This table gives the mean nearest-neighbour distance and work function of 12 films with (10-10) faces as calculated with PBEsol in Quantum ESPRESSO.

```
crystal            crystal structure                     film  mean nearest-neighbour distance (Å)  work function (eV)
Zr2TaC3(10-10)                 P-3m1                    5.6 Å                                 2.11                3.56
TlMo3Te3(10-10)               P6_3/m                    8.2 Å                                 2.80                3.69
Pb(10-10)                        hcp                   12.0 Å                                 3.35                3.82
Ti2CN(10-10)                    R-3m                    5.2 Å                                 1.94                3.99
TiMoN2(10-10)                  P-3m1                    4.9 Å                                 2.03                4.41
LiCdCu2(10-10)              P6_3/mmc                    3.7 Å                                 2.46                4.42
Tc(10-10)                        hcp                    7.1 Å                                 2.64                4.63
MgNi2O3(10-10)                 P-3m1                   10.3 Å                                 1.96                4.87
RuRe(10-10)                     R-3m                    4.7 Å                                 2.44                4.87
WN(10-10)                   wurtzite                   10.0 Å                                 1.99                4.90
Ru(10-10)                        hcp                    4.7 Å                                 2.56                4.97
Mg3Zn2CdO6(10-10)                  –  10 Å, Cd at the surface                                 2.06                5.23
```

In these data the mean nearest-neighbour distance does not follow the work function in any evident way. The work function spans from 3.56 eV for Zr2TaC3(10-10) to 5.23 eV for Mg3Zn2CdO6(10-10).